Crystals of three elements, calculated volume per atom and formation energy

Below are volume per atom and formation energy for 17 crystals of three elements. These are calculated values, obtained with HSE06 in the unnamed code. The atomic mass column is taken from the formula. It was not calculated.

```
crystal,volume per atom (Å³),mean atomic mass (u),formation energy (eV/atom)
Ru2WMo (P4/mmm),14.42,120.48,0.09
In7Au4Pd (P-43m),23.01,141.50,-0.24
B4AsP3 (Cm),12.05,26.39,-0.37
AlAuTe2 (I-42d),29.98,119.79,-0.41
NiPtGe (P4/nmm),13.44,108.80,-0.51
NbV5C3 (P31m),11.10,42.63,-0.61
Ru2SiGe (P2_1),13.45,75.71,-0.65
Cd5Te2Se3 (R3m),31.45,105.42,-0.68
HfTi2Te3 (P-62c),21.66,109.50,-0.75
HfTa3C4 (Pmmm),11.32,96.17,-0.84
CdPbO3 (R-3),13.92,73.52,-0.91
ZrRuSi (P2_1/m),15.95,73.46,-1.04
GaAl3N4 (Amm2),11.07,25.84,-1.23
Ta5Nb3N8 (Amm2),10.48,80.97,-1.23
CdSiO3 (R-3),10.32,37.70,-2.07
CaGeO3 (cubic perovskite),10.39,32.14,-2.26
ZrCdO3 (R-3),13.26,50.33,-2.56
```

- In most cases, the crystal with the higher mean atomic mass also has the larger volume per atom.
- An exception: Ru2WMo has a higher mean atomic mass than Cd5Te2Se3 (120.48 u against 105.42 u), yet its volume per atom of 14.42 Å³ is smaller than the 31.45 Å³ of Cd5Te2Se3.
- The mean volume per atom is 27.70 Å³ for crystals that contain tellurium, of which there are 3. For the rest it is 13.16 Å³.